The Young's modulus, Debye temperature and longitudinal speed of sound of 16 crystals of space group P2/m were computed with SevenNet, using SevenNet-l3i5, and are shown in the following table.

```
crystal    Young's modulus (GPa)  elastic Debye temperature (K)  longitudinal speed of sound (km/s)
YSc2AlN4                   258.8                          682.6                                 8.5
YAl2GaN4                   260.8                          658.7                                 8.0
TiTaV2C4                   409.3                          695.6                                 8.0
Ti6TaWC8                   400.0                          702.5                                 8.0
TiMo3N4                    315.4                          592.7                                 7.6
Sc2AlInN4                  216.7                          587.5                                 7.5
Hf2TiNbO8                  216.7                          490.9                                 6.7
Co3Ni5                     266.8                          507.5                                 6.2
AlInCu2O4                  141.6                          442.8                                 6.2
Co3Ni2Cu3                  194.1                          424.6                                 5.7
Co3Cu5                     160.5                          380.9                                 5.6
MnCoNi2                    219.1                          470.4                                 5.5
WMo3                       151.3                          280.5                                 5.4
CoNi2Pt                    218.2                          368.7                                 5.2
GaInAg2O4                   90.6                          305.0                                 4.8
TaNb2In                     90.4                          222.0                                 4.4
```

In most cases, the crystals with a higher Young's modulus are also those with a higher Debye temperature. The tendency does not hold for CoNi2Pt and AlInCu2O4. With 218.2 GPa against 141.6 GPa, CoNi2Pt has the higher Young's modulus, but with 368.7 K against 442.8 K, its Debye temperature is lower.